We calculated the density and mean nearest-neighbour distance of 12 crystals of four elements. The method was PET-MAD-S 1.6, and the program was UPET. Unlike the other columns, the mean atomic mass follows directly from the formula.

```
crystal	structure	mean atomic mass (u)	density (g/cm³)	mean nearest-neighbour distance (Å)
La2Pd3IrPb4	P4mm	161.8	11.21	2.84
BaHg2TeC	P3m1	135.6	8.39	2.63
In4Sb2AsP	P222	101.1	5.45	2.67
NaBiSeS	R3m	85.8	5.59	2.90
HfTi2TaSi4	Pmmm	70.9	7.60	2.61
Mg7Te5SeS	Cm	65.7	3.55	2.66
Zr2WMoN4	P-6m2	64.8	8.43	2.10
ZrHfNb2N4	I-4m2	63.9	9.35	2.24
Sc2AlGaAs4	P4/mmm	60.8	5.06	2.69
Al3GaAs3P	R3m	50.8	3.79	2.42
SrLaCuO4	I4mm	50.6	6.44	2.10
YSc3Al3N7	R3m	28.8	4.58	2.16
```

Mg7Te5SeS and Zr2WMoN4 have nearly the same mean atomic mass: 65.7 u and 64.8 u. Their mean nearest-neighbour distance differs clearly, 2.66 Å against 2.10 Å. The mean atomic mass and the mean nearest-neighbour distance tend to rise together. A higher mean atomic mass usually comes with a larger mean nearest-neighbour distance. Sc2AlGaAs4 and HfTi2TaSi4 are a counterexample. With 70.9 u against 60.8 u, HfTi2TaSi4 has the higher mean atomic mass. But its mean nearest-neighbour distance is smaller: 2.61 Å, against 2.69 Å for Sc2AlGaAs4.

Keep in mind that these calculations do not show whether every crystal can be made. Some exist only on paper.